The mean nearest-neighbour distance and band gap of 7 crystals that contain oxygen were calculated with PBE in VASP and are gathered in the table that follows.

```
crystal     structure  mean nearest-neighbour distance (Å)  band gap (eV)
Ba2NaRuO6       Fm-3m                                 2.14            0.0
ScInO3           P2/m                                 2.11            1.4
BaSr2Pb3O9      P-3m1                                 2.30            0.0
NaHO             Pbcm                                 1.44            3.3
PdPb2O3          Immm                                 2.21            0.0
AlGaCu2O4       P-3m1                                 1.90            1.2
TaBrO2         P4/mmm                                 2.12            1.3
```

There is a broad tendency for the band gap to move opposite to the mean nearest-neighbour distance, so that a larger mean nearest-neighbour distance mostly comes with a smaller band gap. Compare ScInO3 with AlGaCu2O4. The former has the larger mean nearest-neighbour distance, 2.11 Å against 1.90 Å, but its band gap is larger, 1.4 eV against 1.2 eV.